### Crystals with the rock-salt structure: lattice parameter a, Young's modulus and longitudinal speed of sound

This section reports lattice parameter a, Young's modulus and longitudinal speed of sound of 12 crystals with the rock-salt structure, computed with LDA in the unnamed code.

| crystal | a (Å) | Young's modulus (GPa) | longitudinal speed of sound (km/s) |
|---|---|---|---|
| TiN | 4.1715 | 532.2 | 10.39 |
| VN | 4.0419 | 487.8 | 9.76 |
| HfN | 4.4681 | 448.6 | 6.15 |
| ScN | 4.4273 | 421.2 | 10.14 |
| VB | 4.2087 | 399.3 | 9.30 |
| CrN | 3.9903 | 315.6 | 8.50 |
| GeS | 5.2942 | 136.5 | 5.70 |
| GeSe | 5.5167 | 126.0 | 4.84 |
| GeTe | 5.8640 | 115.3 | 4.35 |
| PbS | 5.8444 | 87.9 | 3.73 |
| PbTe | 6.3803 | 73.6 | 3.21 |
| CdTe | 5.9310 | 65.1 | 3.53 |

At the upper end of the lattice parameter a range is PbTe with 6.3803 Å. At the lower end is CrN with 3.9903 Å. The longitudinal speed of sound and the lattice parameter a broadly move in opposite directions: a higher longitudinal speed of sound usually comes with a smaller lattice parameter a.

The tendency does not hold for ScN compared with CrN. With a higher longitudinal speed of sound (10.14 km/s, against 8.50 km/s for CrN), ScN has a larger lattice parameter a, 4.4273 Å against 3.9903 Å. The mean lattice parameter a is 6.0584 Å over the 3 crystals that contain tellurium and 4.6626 Å over all other entries. Going down the group with the other elements unchanged (GeS 5.2942 Å, GeSe 5.5167 Å, GeTe 5.8640 Å), the lattice parameter a increases at each step.